The following table gives lattice parameter c and mean nearest-neighbour distance for each of 11 crystals of the NiAs type, as calculated at the PET-OMAD-S level in UPET 0.3.1.

| crystal | c (Å) | mean nearest-neighbour distance (Å) |
|---|---|---|
| LuTe | 7.91 | 3.01 |
| AlRu | 7.83 | 2.56 |
| AlRh | 7.66 | 2.54 |
| TlSe | 7.26 | 2.99 |
| LuSe | 7.23 | 2.82 |
| LuS | 6.86 | 2.69 |
| HfSi | 6.80 | 2.70 |
| LiCl | 5.97 | 2.53 |
| AlP | 5.72 | 2.51 |
| PdS | 5.61 | 2.50 |
| AlCu | 4.80 | 2.45 |

When the crystals are compared pairwise, the one with the larger mean nearest-neighbour distance mostly has the larger lattice parameter c too. Not every pair follows the rule. For LuSe the mean nearest-neighbour distance is 2.82 Å and for AlRu it is 2.56 Å, yet the lattice parameter c of LuSe (7.23 Å) is smaller than that of AlRu (7.83 Å). Of all entries, AlCu shows the smallest mean nearest-neighbour distance, 2.45 Å, and LuTe the largest, 3.01 Å.